**Calculated effective electron mass, formation energy, band gap and effective hole mass of crystals that contain gallium**

The table below collects the calculated effective electron mass, formation energy, band gap and effective hole mass of 10 crystals that contain gallium, obtained with PBEsol+D3 in GPAW.

| crystal | electron mass (mₑ) | formation energy (eV/atom) | band gap (eV) | hole mass (mₑ) |
|---|---|---|---|---|
| GaIn3H12 (R-3m) | 0.27 | 0.274 | 0.312 | 0.357 |
| GaInSe2 (P-3m1) | 0.08 | −0.512 | 0.417 | 0.131 |
| Ga3InSe4 (P3m1) | 0.09 | −0.536 | 0.516 | 0.154 |
| GaBP2 (Cm) | 0.31 | −0.296 | 0.796 | 0.336 |
| GaB5P6 (P31m) | 0.30 | −0.339 | 0.806 | 0.338 |
| Ga2PBr (R3m) | 0.37 | −0.295 | 1.013 | 0.483 |
| Ga3AsP2 (Cm) | 0.16 | −0.348 | 1.016 | 0.193 |
| Ga2BP3 (Cmc2_1) | 0.30 | −0.332 | 1.047 | 0.291 |
| LiGaS2 (R3m) | 0.35 | −1.008 | 1.141 | 0.570 |
| AlGaCl6 (C2) | 1.99 | −1.470 | 3.611 | 1.504 |

- A larger band gap is, for the most part, accompanied by a larger effective electron mass.
- Against this tendency, Ga3AsP2 has a larger band gap than GaBP2 (1.016 eV against 0.796 eV) but a smaller effective electron mass (0.16 mₑ against 0.31 mₑ).
- In the comparison of Ga3InSe4 with GaIn3H12, the tendency is also broken. Here Ga3InSe4 shows the larger band gap, 0.516 eV as opposed to 0.312 eV, but an effective electron mass of 0.09 mₑ that is smaller than the 0.27 mₑ of GaIn3H12.
- On average, the band gap is 0.415 eV for the 3 crystals that contain indium, against 1.347 eV for the rest.